Results for crystals of four elements: effective electron mass and band gap

The following table covers 7 crystals of four elements. It shows their calculated effective electron mass and band gap, obtained with LDA in CP2K. These results rest on structures relaxed with rVV10, which is another method than the one used here. The mean atomic mass is not a calculated result. It follows directly from the formula of each crystal.

| crystal | electron mass (mₑ) | band gap (eV) | mean atomic mass (u) |
|---|---|---|---|
| AlGaBN3 (Amm2) | 0.36 | 2.099 | 24.92 |
| GaB3P2N2 (Pmm2) | 0.50 | 0.482 | 24.01 |
| GaInBN3 (Amm2) | 0.21 | 0.483 | 39.56 |
| GeBi3SbTe7 (P3m1) | 0.11 | 0.305 | 142.88 |
| GeSnBi4Te8 (P-1) | 0.11 | 0.391 | 146.29 |
| AlGa2B2N5 (Imm2) | 0.45 | 2.866 | 25.81 |
| ScGaBN3 (Amm2) | 0.43 | 0.851 | 27.92 |

The mean atomic mass and the effective electron mass tend to move in opposite directions. A crystal with a higher mean atomic mass usually has a smaller effective electron mass. The tendency does not hold everywhere. Take AlGa2B2N5 and AlGaBN3. The mean atomic mass of AlGa2B2N5 is 25.81 u and that of AlGaBN3 is 24.92 u, so AlGa2B2N5 has the higher mean atomic mass. Even so, the effective electron mass of AlGa2B2N5 is larger than that of AlGaBN3, 0.45 mₑ compared with 0.36 mₑ.